For 8 crystals that contain selenium, I calculated longitudinal speed of sound, bulk modulus, Young's modulus and formation energy with MACE-MPA-0 in MACE 0.3.16, and the table collects them.

```
crystal       structure  longitudinal speed of sound (km/s)  bulk modulus (GPa)  Young's modulus (GPa)  formation energy (eV/atom)
Li8Se3S           Pm-3m                                5.28                33.7                     65                      -1.282
Zn7SeS6            Imm2                                5.11                68.7                     80                      -0.799
Mg4ZnSe5           C2/m                                5.07                63.2                     98                      -1.075
MgSe           wurtzite                                4.76                47.9                     48                      -1.266
CdCu2SnSe2S2       Fmm2                                3.95                54.9                     51                      -0.398
Pb6SeS5            C2/m                                3.31                48.8                     62                      -0.547
Cd2TeSe             R3m                                3.16                36.4                     35                      -0.549
SnPb6Se7         I4/mmm                                3.09                43.9                     55                      -0.554
```

In general, a higher longitudinal speed of sound goes with a lower formation energy in this table. Not every crystal follows the trend. For CdCu2SnSe2S2 the longitudinal speed of sound is 3.95 km/s, higher than the 3.09 km/s of SnPb6Se7, and still its formation energy (-0.398 eV/atom) is higher than that of SnPb6Se7 (-0.554 eV/atom).